Crystals of space group P-3m1 that contain oxygen and their band gaps

The band gaps of 6 crystals of space group P-3m1 that contain oxygen were calculated with rSCAN in Quantum ESPRESSO, and the results are collected in the following table. All values refer to crystal structures that had been relaxed with PBE in an earlier step. The mean atomic mass is included for reference. It is derived from the formula rather than from the calculations.

```
crystal	band gap (eV)	mean atomic mass (u)
Ba3CaMn4O12	1.125	43.19
Ba3SrMn4O12	1.151	45.57
MgZn5O6	1.749	37.27
La2SO2	3.365	68.38
La2O3	4.260	65.16
KAlMo2O8	4.284	32.16
```

No crystal in the table exceeds the band gap of KAlMo2O8 (4.284 eV), and none falls below that of Ba3CaMn4O12 (1.125 eV). Mean atomic mass and band gap do not appear to be related in any clear way here.